# Results for point defects in crystals that contain oxygen: change in volume per atom and maximum atomic spin moment

For 11 point defects in crystals that contain oxygen, the change in volume per atom and maximum atomic spin moment were calculated with PBEsol using VASP 6.6.1. The results are tabulated below.

| crystal | crystal structure | defect | change in volume (%) | max. spin moment of an atom (μB) |
|---|---|---|---|---|
| ZnO | wurtzite | As-doped, cell of 36 atoms | 3.8 | 0.3 |
| Mg5ZnO6 | Cmmm | Au-doped, cell of 48 atoms | 2.2 | 0.5 |
| MgMnO3 | R-3 | Au-doped, cell of 40 atoms | 2.0 | 2.7 |
| MnO | R-3m | Ag-doped, −3.6% biaxial strain in the (0001) plane, cell of 28 atoms | 1.1 | 4.3 |
| CaWO4 | I4_1/a | 25% Bi | 1.1 | 0.3 |
| BAsO4 | I-4 | Ge-doped, cell of 30 atoms | 1.1 | 0.1 |
| Mg2ZnCdS2O2 | Pm | 25% N | 0.7 | 0.4 |
| SrO | rock salt | K-doped, cell of 32 atoms | 0.6 | 0.1 |
| Sr2TiRuO6 | P4/mmm | 8.33% N | 0.3 | 0.0 |
| FePO4 | P2_1/c | Co-doped, cell of 24 atoms | 0.0 | 4.0 |
| Ni3TeO6 | R3 | Nb-doped, cell of 40 atoms | −1.0 | 1.4 |

Of the crystals in the table, Ag-doped MnO had the largest maximum atomic spin moment (4.3 μB) and Sr2TiRuO6 with 8.33% N the smallest maximum atomic spin moment (0.0 μB). Across these crystals, the maximum atomic spin moment showed no clear dependence on the change in volume per atom.